**A look at volume per atom and band gap in crystals of space group P2_1 that contain oxygen**

For 8 crystals of space group P2_1 that contain oxygen, the volume per atom and band gap listed here come from calculations with PBE, carried out in VASP 6.6.1. The mean atomic mass does not come from the calculations at all but simply from the composition in the formula. Band gaps from PBE generally fall below the measured gaps.

| crystal | mean atomic mass (u) | volume per atom (Å³) | band gap (eV) |
|---|---|---|---|
| HfSiO4 | 45.1 | 21.3 | 4.7 |
| HfGeO4 | 52.5 | 25.6 | 4.5 |
| ZrHfO4 | 55.6 | 11.8 | 3.7 |
| MgI2O6 | 41.6 | 15.7 | 3.5 |
| ScNbO4 | 33.6 | 11.2 | 2.7 |
| HfTiO4 | 48.4 | 10.8 | 2.5 |
| LuVO4 | 48.3 | 11.7 | 1.8 |
| HfVO4 | 48.9 | 11.4 | 0.0 |

The largest volume per atom in the table belongs to HfGeO4, at 25.6 Å³, while HfTiO4 sits at the other end with 10.8 Å³. As a rule, crystals with a larger volume per atom here also have a larger band gap, though the pattern is not without exceptions. Not every crystal follows suit. Although LuVO4 exceeds ScNbO4 in volume per atom, with 11.7 Å³ against 11.2 Å³, its band gap of 1.8 eV is smaller than that of ScNbO4, which is 2.7 eV. ZrHfO4 and LuVO4 are almost identical in volume per atom, at 11.8 Å³ and 11.7 Å³, yet their band gap differs clearly: 3.7 eV against 1.8 eV.